### Crystals of space group R3m: shear modulus and elastic constant C12

All shear modulus and elastic constant C12 values in the following table come from PET-OMat-S calculations in UPET 0.3.1. The table covers 14 crystals of space group R3m.

```
crystal	shear modulus (GPa)	C12 (GPa)
GeTe	19	20
ZnSiCS	87	55
SiGePb2	25	27
ScZnAsSe	12	38
B2PN	186	83
Ge2Sn3C9	41	102
CrAgS2	28	41
AlGa4As2P3	44	41
In7AsP6	30	37
ScAlBi2	6	25
Zn3HgTe3Se	18	28
MnCo3Ni	98	78
Zn8TeSe7	27	36
BaZrPI	21	21
```

On the whole, shear modulus rises with elastic constant C12 in this table, though not in every case. Compare ScZnAsSe with SiGePb2: with elastic constant C12 values of 38 GPa and 27 GPa, the elastic constant C12 of ScZnAsSe is higher. Its shear modulus, however, is lower, at 12 GPa against 25 GPa. Of all entries, B2PN has the highest shear modulus, at 186 GPa, and ScAlBi2 the lowest, at 6 GPa.